# Table of band gap on the k-point mesh and formation energy for crystals of space group P1

The table lists the band gap on the k-point mesh and formation energy of 10 crystals of space group P1, calculated with PBE+U in VASP. Gaps under 0.1 eV are given as zero.

```
crystal       gap on the k-point mesh (eV)  formation energy (eV/atom)
Mn3Fe2O6                               0.8                       -1.75
Ta2Fe4O9                               3.0                       -2.39
FeCo2WO6                               1.2                       -1.67
Na4Ti3Cr2O12                           1.1                       -2.67
Sr4Mn2Fe7O17                           0.4                       -2.12
NaTi2V6O13                             0.8                       -2.70
CsCoP3O9                               3.3                       -2.53
Sr2TiCrO6                              0.1                       -3.07
BaV2Cr2O8                              1.3                       -2.55
SrV2Al2O7                              2.0                       -2.88
```

The band gap on the k-point mesh and the formation energy do not appear to be related in any consistent way here. In terms of formation energy, FeCo2WO6 comes top with -1.67 eV/atom and Sr2TiCrO6 bottom with -3.07 eV/atom.